The values of effective electron mass, volume per atom and band gap below were calculated, not measured. They cover 17 crystals that contain oxygen and were obtained with PBEsol in SIESTA 5.4.2. The band gaps here come from PBEsol. They are usually smaller than measured values.

```json
[
  {"crystal": "MgZn2CdO4", "structure": "Pm", "electron mass (mₑ)": 0.165, "volume per atom (Å³)": 12.9, "band gap (eV)": 0.820},
  {"crystal": "MgZn3O4", "structure": "Cmc2_1", "electron mass (mₑ)": 0.211, "volume per atom (Å³)": 11.9, "band gap (eV)": 1.425},
  {"crystal": "ZnCdSiO4", "structure": "Pmc2_1", "electron mass (mₑ)": 0.230, "volume per atom (Å³)": 10.0, "band gap (eV)": 1.615},
  {"crystal": "WMoO6", "structure": "P4/n", "electron mass (mₑ)": 0.235, "volume per atom (Å³)": 13.3, "band gap (eV)": 0.682},
  {"crystal": "MgZnGeO4", "structure": "Imma", "electron mass (mₑ)": 0.261, "volume per atom (Å³)": 10.3, "band gap (eV)": 1.828},
  {"crystal": "ZrSi2SnO8", "structure": "Immm", "electron mass (mₑ)": 0.325, "volume per atom (Å³)": 10.3, "band gap (eV)": 2.052},
  {"crystal": "Hf2GeSnO8", "structure": "Cmm2", "electron mass (mₑ)": 0.393, "volume per atom (Å³)": 11.8, "band gap (eV)": 2.137},
  {"crystal": "Ga3InB4O12", "structure": "R32", "electron mass (mₑ)": 0.433, "volume per atom (Å³)": 9.5, "band gap (eV)": 2.414},
  {"crystal": "Na4SiGeO6", "structure": "Cm", "electron mass (mₑ)": 0.455, "volume per atom (Å³)": 13.4, "band gap (eV)": 3.257},
  {"crystal": "Li4Al3GaO8", "structure": "C2", "electron mass (mₑ)": 0.459, "volume per atom (Å³)": 10.8, "band gap (eV)": 4.070},
  {"crystal": "LiYO2", "structure": "I4_1/amd", "electron mass (mₑ)": 0.462, "volume per atom (Å³)": 12.6, "band gap (eV)": 4.417},
  {"crystal": "LuScSiGeO7", "structure": "P1", "electron mass (mₑ)": 0.507, "volume per atom (Å³)": 12.4, "band gap (eV)": 4.407},
  {"crystal": "LaAlO3", "structure": "cubic perovskite", "electron mass (mₑ)": 0.518, "volume per atom (Å³)": 10.8, "band gap (eV)": 3.415},
  {"crystal": "Li4H3BrO3", "structure": "P2_1/m", "electron mass (mₑ)": 0.519, "volume per atom (Å³)": 11.8, "band gap (eV)": 4.543},
  {"crystal": "Li8H6BrClO6", "structure": "Pm", "electron mass (mₑ)": 0.544, "volume per atom (Å³)": 11.4, "band gap (eV)": 4.585},
  {"crystal": "HfGeO4", "structure": "P6_3mc", "electron mass (mₑ)": 0.758, "volume per atom (Å³)": 25.4, "band gap (eV)": 4.934},
  {"crystal": "CdTiO3", "structure": "R-3", "electron mass (mₑ)": 1.964, "volume per atom (Å³)": 11.8, "band gap (eV)": 2.999}
]
```

- The largest effective electron mass belongs to CdTiO3. The smallest belongs to MgZn2CdO4.
- On the whole, the band gap follows the effective electron mass upward.
- One exception involves CdTiO3 and LiYO2. Of the two, CdTiO3 has the larger effective electron mass, 1.964 mₑ to 0.462 mₑ. Its band gap, at 2.999 eV, is smaller than the 4.417 eV of LiYO2.
- The 4 crystals that contain zinc have a mean effective electron mass of 0.217 mₑ. The others average 0.582 mₑ.